## Table of elastic constant C11, density and Poisson's ratio for crystals that contain sulfur

Calculations with MACE-MPA-0 in MACE 0.3.16 gave the elastic constant C11, density and Poisson's ratio shown here for 13 crystals that contain sulfur.

<table>
<tr><th>crystal</th><th>structure</th><th>C11 (GPa)</th><th>density (g/cm³)</th><th>Poisson's ratio</th></tr>
<tr><td>KFe2S6</td><td>Fd-3m</td><td>54.0</td><td>3.144</td><td>0.42</td></tr>
<tr><td>ScCu2PS2</td><td>I4/mmm</td><td>112.0</td><td>4.028</td><td>0.38</td></tr>
<tr><td>NaAgS</td><td>I4/mmm</td><td>33.2</td><td>3.196</td><td>0.38</td></tr>
<tr><td>YCu2PS2</td><td>I4/mmm</td><td>103.5</td><td>4.133</td><td>0.37</td></tr>
<tr><td>GaInS3</td><td>P6_3/mmc</td><td>112.0</td><td>4.334</td><td>0.34</td></tr>
<tr><td>Cr4AlAuS8</td><td>F-43m</td><td>120.8</td><td>4.420</td><td>0.34</td></tr>
<tr><td>HfSiS4</td><td>I4_1/amd</td><td>112.4</td><td>4.381</td><td>0.33</td></tr>
<tr><td>LuYS3</td><td>R32</td><td>104.6</td><td>4.851</td><td>0.33</td></tr>
<tr><td>Mg8Hg4Te7Se4S</td><td>P3m1</td><td>59.8</td><td>4.774</td><td>0.33</td></tr>
<tr><td>CdPbS2</td><td>P4/mmm</td><td>85.1</td><td>6.621</td><td>0.30</td></tr>
<tr><td>Sn3Te2S</td><td>I4/mmm</td><td>67.6</td><td>5.894</td><td>0.29</td></tr>
<tr><td>Pb6SeS5</td><td>P-3m1</td><td>79.3</td><td>7.394</td><td>0.29</td></tr>
<tr><td>BaHfSO2</td><td>P4/mmm</td><td>219.4</td><td>6.893</td><td>0.26</td></tr>
</table>

Crystals with a higher Poisson's ratio tend to have a lower density. Against the trend, Cr4AlAuS8, although its Poisson's ratio (0.34) is higher than that of HfSiS4 (0.33), has a density of 4.420 g/cm³, which is higher than the 4.381 g/cm³ of HfSiS4. The Poisson's ratio is highest for KFe2S6 (0.42) and lowest for BaHfSO2 (0.26).